# Calculated lattice parameter a and density of crystals with the rock-salt structure

I calculated the lattice parameter a and density of 11 crystals with the rock-salt structure with PBEsol+D3(BJ)+ATM in GPAW 26.7.0 and list the results in the table below. The mean atomic mass in the table is not a result of the calculations but follows directly from each formula.

```json
[
  {"crystal": "LiH", "a (Å)": 3.903, "density (g/cm³)": 0.9, "mean atomic mass (u)": 4},
  {"crystal": "NiO", "a (Å)": 4.130, "density (g/cm³)": 7.0, "mean atomic mass (u)": 37},
  {"crystal": "HfN", "a (Å)": 4.480, "density (g/cm³)": 14.2, "mean atomic mass (u)": 96},
  {"crystal": "CaO", "a (Å)": 4.736, "density (g/cm³)": 3.5, "mean atomic mass (u)": 28},
  {"crystal": "LiCl", "a (Å)": 4.993, "density (g/cm³)": 2.3, "mean atomic mass (u)": 21},
  {"crystal": "SrO", "a (Å)": 5.091, "density (g/cm³)": 5.2, "mean atomic mass (u)": 52},
  {"crystal": "KF", "a (Å)": 5.201, "density (g/cm³)": 2.7, "mean atomic mass (u)": 29},
  {"crystal": "NaCl", "a (Å)": 5.513, "density (g/cm³)": 2.3, "mean atomic mass (u)": 29},
  {"crystal": "KCl", "a (Å)": 6.135, "density (g/cm³)": 2.1, "mean atomic mass (u)": 37},
  {"crystal": "PbTe", "a (Å)": 6.343, "density (g/cm³)": 8.7, "mean atomic mass (u)": 167},
  {"crystal": "KI", "a (Å)": 6.856, "density (g/cm³)": 3.4, "mean atomic mass (u)": 83}
]
```

In general, the density is higher where the mean atomic mass is higher, although the trend is not strict. An exception: KCl has a higher mean atomic mass than CaO (37 u against 28 u), yet its density of 2.1 g/cm³ is lower than the 3.5 g/cm³ of CaO. For KCl, the volume per atom is 28.9 Å³, compared with 13.3 Å³ for CaO. As density is mean atomic mass over volume per atom, this larger volume explains why KCl is the less dense crystal even though its atoms are heavier. I find the highest density for HfN and the lowest for LiH, at 14.2 g/cm³ and 0.9 g/cm³ respectively. The 3 crystals that contain chlorine have a mean density of 2.2 g/cm³, against 5.7 g/cm³ for the rest.